**Calculated volume per atom and formation energy for crystals of space group C2/m**

Let us work through a set of 8 crystals of space group C2/m. Their volume per atom and formation energy were calculated with UPET at the PET-MAD-S 1.6 level and are listed below.

```json
[
  {"crystal": "Sr4ScNbSe8", "volume per atom (Å³)": 28.858, "formation energy (eV/atom)": -1.786},
  {"crystal": "HfTa3C2", "volume per atom (Å³)": 14.284, "formation energy (eV/atom)": -0.726},
  {"crystal": "Zr8CN7", "volume per atom (Å³)": 12.277, "formation energy (eV/atom)": -1.886},
  {"crystal": "CuAu2Sn3", "volume per atom (Å³)": 21.517, "formation energy (eV/atom)": -0.082},
  {"crystal": "Cs2BiSbTe4", "volume per atom (Å³)": 40.758, "formation energy (eV/atom)": -0.690},
  {"crystal": "InAlN2", "volume per atom (Å³)": 10.566, "formation energy (eV/atom)": -0.504},
  {"crystal": "Cd3Os4Si3", "volume per atom (Å³)": 14.987, "formation energy (eV/atom)": 0.075},
  {"crystal": "Hf2CN", "volume per atom (Å³)": 12.082, "formation energy (eV/atom)": -1.593}
]
```

- Reading down the volume per atom column, Cs2BiSbTe4 has the largest value at 40.758 Å³, and InAlN2 has the smallest at 10.566 Å³.
- Plotting volume per atom against formation energy for this table would show a scatter without a clear trend.
- Among the crystals, 3 contain nitrogen. Their volume per atom averages 11.642 Å³, and that of the other crystals averages 24.081 Å³.